I calculated the band gap and formation energy of 8 crystals that contain gallium with r2SCAN, using the unnamed code, and put the results in the table below. The average atomic mass is fixed by the formula, so it doesn't depend on the calculations.

```
crystal      structure  mean atomic mass (u)  band gap (eV)  formation energy (eV/atom)
Ga3AlN4             Cm                    37          2.898                      -0.895
Al3Ga2InAs6         P1                    65          1.527                      -0.525
Ga3InTe2S4          Cm                    71          2.347                      -0.700
Zr4Al3Ga          Pmmm                    64          0.000                      -0.509
Ga4Au             Ccce                    95          0.000                      -0.061
Ga3In2As5           C2                    81          0.533                      -0.422
Mg6Zn2GaN       P4/mmm                    36          0.000                       0.073
TiGa2           P6/mmm                    62          0.000                      -0.325
```

Crystals with a higher formation energy mostly have a smaller band gap, though not in every case. It doesn't hold for every pair. For Ga3In2As5 I get a formation energy of -0.422 eV/atom and a band gap of 0.533 eV, for Zr4Al3Ga a formation energy of -0.509 eV/atom and a band gap of 0.000 eV, so Ga3In2As5 has the higher formation energy but its band gap is larger.